We calculated density, elastic constant C13 and mean nearest-neighbour distance for 7 crystals that contain zinc with PET-MAD-S 1.6, using UPET, and put the results in the table below. Do not count the mean atomic mass among the results. You can work it out from the formula.

| crystal | structure | density (g/cm³) | C13 (GPa) | mean atomic mass (u) | mean nearest-neighbour distance (Å) |
|---|---|---|---|---|---|
| ScZn2CuS4 | I-42m | 3.770 | 66.48 | 45.9 | 2.337 |
| ZnCuS2 | P3m1 | 4.340 | 53.94 | 48.3 | 2.281 |
| ZnCu | NiAs type | 8.557 | 70.28 | 64.5 | 2.571 |
| LaZn3As2P | P-6m2 | 4.377 | 10.57 | 73.7 | 2.426 |
| ZnHgTeSe | P3m1 | 6.760 | 28.44 | 118.1 | 2.562 |
| ZnPb2Se3 | P-3m1 | 7.762 | 44.08 | 119.4 | 2.896 |
| ZnHg4Se5 | R3m | 7.405 | 33.60 | 126.3 | 2.609 |

For ZnCu the density is 8.557 g/cm³. No crystal in the table goes above that. For ScZn2CuS4 it is 3.770 g/cm³, and none goes below. Now compare mean nearest-neighbour distance and density. Crystals with a larger mean nearest-neighbour distance mostly have a higher density as well. This is a tendency, not a strict rule. Here is a case that breaks the rule. ScZn2CuS4 has a mean nearest-neighbour distance of 2.337 Å, ZnCuS2 one of 2.281 Å. So the mean nearest-neighbour distance is larger for ScZn2CuS4. Its density is 3.770 g/cm³, though, and that is lower than 4.340 g/cm³ for ZnCuS2. Compare two groups. Group one: the 3 crystals that contain selenium, with a mean density of 7.309 g/cm³. Group two: the rest, with 5.261 g/cm³.